Calculated band gap, ionisation energy and electron affinity for films with (11-20) faces

We calculated the band gap, ionisation energy and electron affinity of 8 films with (11-20) faces. The method was rev-vdW-DF2. The program was VASP. The results are collected in the table below. Before these calculations, the structures were relaxed. The method used for that step was PBE.

```
crystal,crystal structure,film,band gap (eV),ionisation energy (eV),electron affinity (eV)
Zn2SeS(11-20),R3m,7.9 Å,2.0,6.065,4.1
Cd3SeS2(11-20),P3m1,8.5 Å,1.4,6.064,4.6
AlIn2AsP2(11-20),P3m1,4.2 Å,1.8,5.648,3.8
Al5As4P(11-20),R3m,6.0 Å,0.4,5.557,5.2
ZnCd2Te3(11-20),P3m1,6.9 Å,1.4,5.452,4.1
SiGe2Sn(11-20),R3m,"8.3 Å, H-capped",0.9,4.726,3.8
SiGe4Sn(11-20),P3m1,"8.3 Å, H-capped",0.8,4.676,3.9
CaCuP(11-20),P6_3/mmc,4.0 Å,0.8,4.071,3.2
```

A pattern appears when we sort by ionisation energy. As the ionisation energy becomes higher, the band gap mostly becomes larger. Some crystals may break the pattern. Not every crystal follows this trend. Compare Al5As4P(11-20) with SiGe2Sn(11-20). Al5As4P(11-20) has the higher ionisation energy of the two, 5.557 eV against 4.726 eV. Yet its band gap is smaller, 0.4 eV against 0.9 eV.